Point defects in crystals that contain arsenic: defect formation energy and maximum shift of a host atom

Calculated with PET-OMat-S in UPET, the defect formation energy and maximum shift of a host atom of 11 point defects in crystals that contain arsenic are collected in the table below.

```json
[
  {"crystal": "GaIn2Sb2As", "crystal structure": "Pmn2_1", "defect": "In-on-Ga antisite, cell of 24 atoms", "defect formation energy (eV)": 0.144, "max. shift of a host atom (Å)": 0.139},
  {"crystal": "Al4Sb3As", "crystal structure": "I-42m", "defect": "Sb-on-As antisite, cell of 32 atoms", "defect formation energy (eV)": 0.663, "max. shift of a host atom (Å)": 0.146},
  {"crystal": "Tl3AsSe3", "crystal structure": "R3m", "defect": "Se-on-As antisite, cell of 28 atoms", "defect formation energy (eV)": 0.969, "max. shift of a host atom (Å)": 0.083},
  {"crystal": "Ga4As3P", "crystal structure": "P-43m", "defect": "As-on-Ga antisite, cell of 32 atoms", "defect formation energy (eV)": 1.975, "max. shift of a host atom (Å)": 0.199},
  {"crystal": "AlGaSbAs", "crystal structure": "P3m1", "defect": "Al-on-As antisite, cell of 36 atoms", "defect formation energy (eV)": 2.019, "max. shift of a host atom (Å)": 0.094},
  {"crystal": "Al3Ga2Sb2As3", "crystal structure": "R3m", "defect": "As interstitial, cell of 31 atoms", "defect formation energy (eV)": 2.171, "max. shift of a host atom (Å)": 1.488},
  {"crystal": "GaInAsP", "crystal structure": "I2_12_12_1", "defect": "As vacancy, cell of 31 atoms", "defect formation energy (eV)": 2.376, "max. shift of a host atom (Å)": 0.417},
  {"crystal": "AlBAsN", "crystal structure": "Cm", "defect": "Al-on-As antisite, −1.5% biaxial strain in the (10-10) plane, cell of 36 atoms", "defect formation energy (eV)": 2.598, "max. shift of a host atom (Å)": 0.121},
  {"crystal": "CaFe2As2", "crystal structure": "I4/mmm", "defect": "As vacancy, cell of 24 atoms", "defect formation energy (eV)": 2.757, "max. shift of a host atom (Å)": 0.279},
  {"crystal": "Al3In2As5", "crystal structure": "C2", "defect": "As vacancy (site 3 of 3), cell of 39 atoms", "defect formation energy (eV)": 3.138, "max. shift of a host atom (Å)": 0.794},
  {"crystal": "TbCuAs2", "crystal structure": "P4/nmm", "defect": "Tb vacancy, cell of 31 atoms", "defect formation energy (eV)": 4.567, "max. shift of a host atom (Å)": 0.060}
]
```

Across this set, the maximum shift of a host atom does not follow the defect formation energy in any clear way. At 4.567 eV, the defect formation energy of the Tb vacancy in TbCuAs2 is the highest in the set. That of the In-on-Ga antisite in GaIn2Sb2As, 0.144 eV, is the lowest.

Defect energies here refer to neutral defects, with atoms exchanged with the pure elements.